**Net spin moment per atom and density of states near the Fermi level of crystals that contain iron**

For 16 crystals that contain iron we have calculated the net spin moment per atom and density of states near the Fermi level with r2SCAN+rVV10, and the runs were done in VASP 6.6.1. The results are tabulated below. The crystal structures had been relaxed beforehand with rev-vdW-DF2.

| crystal | net moment per atom (μB) | DOS within 0.2 eV of the Fermi level (states/eV per atom) |
|---|---|---|
| LiFeH4 (Cmmm) | 0.312 | 0.10 |
| La2AlFeO6 (Pmmm) | 0.455 | 0.11 |
| FePb2N2 (I4/mmm) | 0.723 | 0.34 |
| NaFeH4 (Cmmm) | 0.319 | 0.42 |
| FeAgH4 (Cmmm) | 0.363 | 0.47 |
| CrFeCl4 (Cm) | 1.323 | 0.49 |
| FeCuO4 (Amm2) | 0.414 | 0.52 |
| MnFeTeSe (Pmm2) | 1.066 | 0.55 |
| FeCl2 (CdI2 type) | 1.333 | 0.70 |
| FeCl2 (P-3m1) | 1.333 | 0.70 |
| FeBr2 (CdI2 type) | 1.333 | 0.81 |
| FeBr2 (P-3m1) | 1.333 | 0.81 |
| FeI2 (P-3m1) | 1.333 | 0.89 |
| FeI2 (CdI2 type) | 1.333 | 0.89 |
| FeSe (NiAs type) | 1.337 | 0.90 |
| FeSe (wurtzite) | 1.323 | 0.90 |

For net spin moment per atom, the extremes are FeSe (NiAs type) at 1.337 μB and LiFeH4 at 0.312 μB, the former being the largest and the latter the smallest in the set. Taken across the table, the crystals with the larger net spin moment per atom mostly show the higher density of states near the Fermi level too. FeCl2 (CdI2 type) goes against this: its net spin moment per atom is larger than that of FeSe (wurtzite) (1.333 μB against 1.323 μB), yet its density of states near the Fermi level is lower (0.70 states/eV per atom against 0.90 states/eV per atom).